Crystals that contain gallium: densities

The following table gives the densities of 9 crystals that contain gallium. The values are results of PBE0 calculations carried out in the unnamed plane-wave code. Unlike the other quantities, the mean atomic mass requires no calculation beyond the formula.

| crystal | structure | mean atomic mass (u) | density (g/cm³) |
|---|---|---|---|
| Al2GaP3 | P3m1 | 36.10 | 2.93 |
| GaF | CsCl type | 44.36 | 4.63 |
| GaP | zinc blende | 50.35 | 4.09 |
| Ga3BAs4 | Amm2 | 64.96 | 5.29 |
| GaGe | zinc blende | 71.18 | 5.04 |
| GaAs | rock salt | 72.32 | 6.37 |
| GaAs | WC type | 72.32 | 6.06 |
| GaAs | zinc blende | 72.32 | 5.23 |
| GaGeTe | R-3m | 89.98 | 5.20 |

GaAs (rock salt) shows the highest density in the table (6.37 g/cm³), Al2GaP3 the lowest (2.93 g/cm³). On the whole, the density is higher where the mean atomic mass is higher. GaGeTe and Ga3BAs4 do not fit the pattern. With 89.98 u, GaGeTe has a higher mean atomic mass than Ga3BAs4 with 64.96 u, yet the density of GaGeTe (5.20 g/cm³) is lower than that of Ga3BAs4 (5.29 g/cm³). For the 4 crystals that contain arsenic, the mean density comes to 5.74 g/cm³. The remaining crystals average 4.38 g/cm³.